Calculations with UPET at the PET-OMAD-S level supply the formation energy, mean nearest-neighbour distance and density of the 15 crystals that contain tin assembled in the table. The mean atomic mass requires no calculation, since it is fixed by the formula of each crystal.

| crystal | mean atomic mass (u) | formation energy (eV/atom) | mean nearest-neighbour distance (Å) | density (g/cm³) |
|---|---|---|---|---|
| SnPb (R-3m) | 162.95 | 0.00 | 3.4110 | 9.6 |
| Na2HgSn (F-43m) | 91.32 | -0.24 | 3.1192 | 6.5 |
| CaHfAg2Sn4 (P4/mmm) | 113.64 | -0.31 | 3.0696 | 8.7 |
| CsSnICl2 (P4/mmm) | 89.88 | -1.34 | 3.0493 | 4.0 |
| InAu4Sn (R3) | 170.23 | -0.09 | 2.8002 | 14.5 |
| Cu3AuSn4 (P2/m) | 107.81 | -0.10 | 2.6126 | 9.3 |
| TiSn3TeSe3S4 (Cm) | 74.73 | -0.54 | 2.5569 | 5.1 |
| Cd2Sn2AsP3 (Pc) | 78.76 | -0.06 | 2.5158 | 5.1 |
| Ge11Sn3 (R3m) | 82.50 | 0.04 | 2.5028 | 5.4 |
| SiGe5Sn2 (R3m) | 78.58 | 0.07 | 2.4979 | 5.2 |
| Si2Sn (I-4m2) | 58.29 | 0.13 | 2.4848 | 4.0 |
| Si5Ge3Sn4 (Cm) | 69.43 | 0.17 | 2.4508 | 4.2 |
| SnP (P-3m1) | 74.84 | -0.02 | 2.4127 | 5.0 |
| TiSn5N8 (F-43m) | 53.82 | -0.16 | 2.0673 | 7.0 |
| Si2SnC3 (Imm2) | 35.15 | 0.56 | 1.8312 | 4.1 |

Taken together, the entries show the density growing with the mean atomic mass in most cases, so that a higher mean atomic mass mostly goes with a higher density. One pair that goes against it is CsSnICl2 and TiSn5N8. Although CsSnICl2 has the higher mean atomic mass, 89.88 u compared with 53.82 u, its density of 4.0 g/cm³ is lower than the 7.0 g/cm³ of TiSn5N8. Although its atoms are heavier, CsSnICl2 is the less dense of the two, because they take up more room, with a volume per atom of 37.417 Å³ against 12.800 Å³ for TiSn5N8. A mean density of 4.4 g/cm³ is found for the 4 crystals that contain silicon, whereas the others reach an average of 7.3 g/cm³.